With PBE in VASP 6.6.1, we calculate the defect formation energy and maximum atomic spin moment of 7 zinc vacancies in crystals that contain oxygen and list them below.

| crystal | crystal structure | defect | defect formation energy (eV) | max. spin moment of an atom (μB) |
|---|---|---|---|---|
| ZnAl2O4 | spinel | Zn vacancy, cell of 27 atoms | 6.09 | 0.361 |
| HfZn2SnO6 | R3 | Zn vacancy (site 2 of 2), cell of 39 atoms | 5.11 | 0.189 |
| ZnO | P4_2/mnm | Zn vacancy, cell of 31 atoms | 5.16 | 0.244 |
| Mg3Zn2CdO6 | Cm | Zn vacancy (site 1 of 2), cell of 35 atoms | 5.52 | 0.321 |
| Zn5Cd2O7 | R3m | Zn vacancy (site 3 of 5), cell of 41 atoms | 5.21 | 0.298 |
| Zn5CoO6 | Cm | Zn vacancy (site 2 of 5), cell of 35 atoms | 2.76 | 2.759 |
| Mg3Zn2O5 | C2/m | Zn vacancy, cell of 29 atoms | 4.43 | 0.205 |

Here the maximum atomic spin moment gives no clear guide to the defect formation energy.